The table below lists the density, lattice parameter a, minimum optical phonon frequency and bulk modulus of 8 crystals of space group P3m1 that contain sulfur. I calculated all values with LDA in VASP.

```
crystal	density (g/cm³)	a (Å)	min. optical phonon at Γ (cm⁻¹)	bulk modulus (GPa)
Hg6TeSe3S2	8.1	4.2825	14	57
Hg3TeS2	8.0	4.2627	16	57
Cd6TeSe3S2	5.6	4.2423	20	58
Hg3SeS2	8.0	4.1815	21	63
Cd3TeS2	5.5	4.2266	29	58
Zn3TeS2	5.0	3.9185	44	71
BeCdSeS	4.8	3.8082	64	71
SnSeS	5.5	3.7179	148	38
```

On the whole, the minimum optical phonon frequency is lower where the lattice parameter a is larger, though not in every case. Compare Cd3TeS2 with Hg3SeS2. Although Cd3TeS2 has the larger lattice parameter a, 4.2266 Å against 4.1815 Å, its minimum optical phonon frequency of 29 cm⁻¹ is higher than that of Hg3SeS2, 21 cm⁻¹. For Zn3TeS2 44 cm⁻¹, Cd3TeS2 29 cm⁻¹, Hg3TeS2 16 cm⁻¹, where one element is replaced by the next heavier member of its group, the minimum optical phonon frequency goes down every time.